Calculations with PBEsol in the unnamed plane-wave code give the maximum atomic spin moment, outward shift of the neighbours and maximum shift of a host atom of 20 point defects in crystals that contain cobalt, collected in the table.

<table>
<tr><th>crystal</th><th>crystal structure</th><th>defect</th><th>max. spin moment of an atom (μB)</th><th>mean outward shift of neighbours (Å)</th><th>max. shift of a host atom (Å)</th></tr>
<tr><td>Fe8Co3Ni</td><td>Pm-3m</td><td>Fe-on-Co antisite, cell of 24 atoms</td><td>2.704</td><td>0.0</td><td>0.001</td></tr>
<tr><td>CoRh</td><td>WC type</td><td>Co vacancy, +2% biaxial strain in the (0001) plane, cell of 35 atoms</td><td>1.963</td><td>0.0</td><td>0.064</td></tr>
<tr><td>Co3RuSi4</td><td>R3</td><td>Co-on-Ru antisite, cell of 32 atoms</td><td>0.305</td><td>0.0</td><td>0.075</td></tr>
<tr><td>CoF2</td><td>P4_2/mnm</td><td>Co vacancy, −1.6% biaxial strain in the (001) plane, cell of 23 atoms</td><td>2.789</td><td>0.2</td><td>0.256</td></tr>
<tr><td>FeCoB2</td><td>Pmn2_1</td><td>Co-on-Fe antisite, cell of 32 atoms</td><td>1.084</td><td>0.0</td><td>0.029</td></tr>
<tr><td>FeCo3</td><td>P4/mmm</td><td>Co-on-Fe antisite, cell of 32 atoms</td><td>2.482</td><td>0.0</td><td>0.026</td></tr>
<tr><td>NbAlCo2</td><td>Heusler</td><td>Al-on-Nb antisite, cell of 32 atoms</td><td>0.979</td><td>0.0</td><td>0.018</td></tr>
<tr><td>Al2CoO4</td><td>spinel</td><td>O vacancy, cell of 55 atoms</td><td>2.308</td><td>-0.1</td><td>0.325</td></tr>
<tr><td>Al4CoNi3</td><td>Im-3m</td><td>Ni-on-Al antisite, cell of 32 atoms</td><td>0.650</td><td>0.0</td><td>0.049</td></tr>
<tr><td>MnFeCoNi5</td><td>P4/mmm</td><td>Co-on-Ni antisite (next to 4 Mn and 8 Ni), cell of 32 atoms</td><td>2.973</td><td>0.0</td><td>0.012</td></tr>
<tr><td>LiCoO2</td><td>R-3m</td><td>Co vacancy, cell of 27 atoms</td><td>0.341</td><td>0.2</td><td>0.188</td></tr>
<tr><td>CoRu2Sn</td><td>Heusler</td><td>Co-on-Sn antisite, cell of 32 atoms</td><td>1.810</td><td>-0.1</td><td>0.371</td></tr>
<tr><td>MnCoB2</td><td>I-4m2</td><td>B vacancy (site 2 of 2), cell of 31 atoms</td><td>1.590</td><td>-0.1</td><td>0.055</td></tr>
<tr><td>CoNiPd</td><td>P3m1</td><td>Ni vacancy, cell of 26 atoms</td><td>1.936</td><td>0.0</td><td>0.044</td></tr>
<tr><td>CrCo3Si4</td><td>R3</td><td>Si vacancy (next to 6 Co, 1 Cr and 6 Si), cell of 31 atoms</td><td>1.251</td><td>0.0</td><td>0.101</td></tr>
<tr><td>CoAgO2</td><td>P6_3/mmc</td><td>Co vacancy, cell of 31 atoms</td><td>0.527</td><td>0.1</td><td>0.137</td></tr>
<tr><td>LaTbCo4</td><td>F-43m</td><td>Co-on-Tb antisite, cell of 24 atoms</td><td>5.772</td><td>-0.1</td><td>0.098</td></tr>
<tr><td>Li4Co3OF8</td><td>Cm</td><td>F vacancy (site 6 of 8), cell of 47 atoms</td><td>2.539</td><td>0.0</td><td>0.215</td></tr>
<tr><td>Co3S4</td><td>Fd-3m</td><td>S vacancy, cell of 27 atoms</td><td>1.216</td><td>0.1</td><td>0.202</td></tr>
<tr><td>NbCo4Pt</td><td>F-43m</td><td>Pt vacancy, cell of 23 atoms</td><td>1.245</td><td>0.0</td><td>0.013</td></tr>
</table>

The largest maximum shift of a host atom belongs to the Co-on-Sn antisite in CoRu2Sn (0.371 Å), the smallest to the Fe-on-Co antisite in Fe8Co3Ni (0.001 Å). No consistent trend connects the outward shift of the neighbours with the maximum shift of a host atom here. Averaged over the 4 crystals that contain oxygen, the maximum shift of a host atom is 0.216 Å. The remaining crystals average 0.088 Å.